# Calculated band gap and formation energy of crystals that contain oxygen

The band gap and formation energy of 8 crystals that contain oxygen were calculated with GPAW at the PBEsol level and are collected in the table. The mean atomic mass follows from the formula alone and needs no calculation.

```
crystal            band gap (eV)  formation energy (eV/atom)  mean atomic mass (u)
TiCO4 (F-43m)              3.504                       -2.01                  20.6
TaAlO4 (P-42_1m)           3.467                       -2.84                  45.3
HfZn2SiO6 (R3)             3.434                       -2.39                  43.3
Rb2Sn2Pb2O7 (P-3)          2.719                       -1.46                  71.9
Ca3SeO2 (I4/mmm)           2.130                       -2.38                  38.5
ZnCd3Sn2O8 (Pm)            0.484                       -1.41                  54.9
ZnSn5O6 (P-3m1)            0.000                       -0.90                  62.9
Zn2CdO3 (I4/mmm)           0.000                       -1.19                  48.5
```

ZnSn5O6 has the highest formation energy in the table (-0.90 eV/atom), and TaAlO4 the lowest formation energy (-2.84 eV/atom). In most cases a crystal with a higher formation energy has a smaller band gap. The tendency does not hold for TiCO4 against HfZn2SiO6: the formation energy is higher for TiCO4 (-2.01 eV/atom against -2.39 eV/atom), whereas its band gap is larger (3.504 eV against 3.434 eV).